The following table gives calculated values for the band gaps of 10 crystals that contain lutetium. The calculations were carried out in CP2K 2026.2 with PBE+D3(BJ). The geometry of each crystal was fixed in advance by a relaxation with PBEsol. The mean atomic mass given in the table is not a result of the calculations. It follows directly from the chemical formula.

| crystal | band gap (eV) | mean atomic mass (u) |
|---|---|---|
| LuPO4 (I4_1/amd) | 6.07 | 45 |
| LuPO4 (P2_1/c) | 5.88 | 45 |
| LuPO4 (P6_222) | 5.55 | 45 |
| LuPO4 (P6_422) | 5.55 | 45 |
| Lu2O3 (P-3m1) | 3.96 | 80 |
| LuGaO3 (C2/m) | 2.88 | 59 |
| Cs3La2LuS6 (C2/m) | 2.31 | 87 |
| CsLuS2 (R-3m) | 2.14 | 93 |
| Lu2Zn17 (R-3m) | 0.00 | 77 |
| LuInCu2 (Heusler) | 0.00 | 104 |

The table suggests an inverse connection between band gap and mean atomic mass. Crystals with a larger band gap usually show a lower mean atomic mass. Not every crystal fits this picture. For Cs3La2LuS6 the band gap is 2.31 eV, which is larger than the 0.00 eV of Lu2Zn17, but for Lu2Zn17 the mean atomic mass is 77 u, and that of Cs3La2LuS6, 87 u, is higher. The 4 crystals that contain phosphorus have a mean band gap of 5.76 eV, while the others have a mean of 1.88 eV. With PBE+D3(BJ), calculated band gaps tend to be smaller than measured values.